The minimum direct gap and mean nearest-neighbour distance of crystals of space group P4mm that contain oxygen

I ran LAK calculations in VASP for 7 crystals of space group P4mm that contain oxygen, and the table gives the minimum direct gap and mean nearest-neighbour distance that came out of them.

```
crystal    minimum direct gap (eV)  mean nearest-neighbour distance (Å)
PbZrO3                         3.3                               2.1401
BaTiO3                         2.8                               2.1116
PbTiO3                         3.4                               2.0013
Ti2SnPbO6                      2.4                               1.9815
HfTiPb2O6                      3.5                               2.0560
Ti2GePbO6                      2.7                               1.9579
Ti2SiPbO6                      1.2                               1.9190
```

I find the largest minimum direct gap for HfTiPb2O6, 3.5 eV, and the smallest for Ti2SiPbO6, 1.2 eV. As a tendency, the minimum direct gap and the mean nearest-neighbour distance rise together in this table. The tendency does not hold for PbTiO3 and BaTiO3. The minimum direct gap of PbTiO3 is 3.4 eV and that of BaTiO3 is 2.8 eV, but the mean nearest-neighbour distance of PbTiO3, 2.0013 Å, is smaller than the 2.1116 Å of BaTiO3. The series Ti2SiPbO6 1.2 eV, Ti2GePbO6 2.7 eV, Ti2SnPbO6 2.4 eV differs in a single element, taken from successive rows of one group, yet the minimum direct gap does not move steadily one way.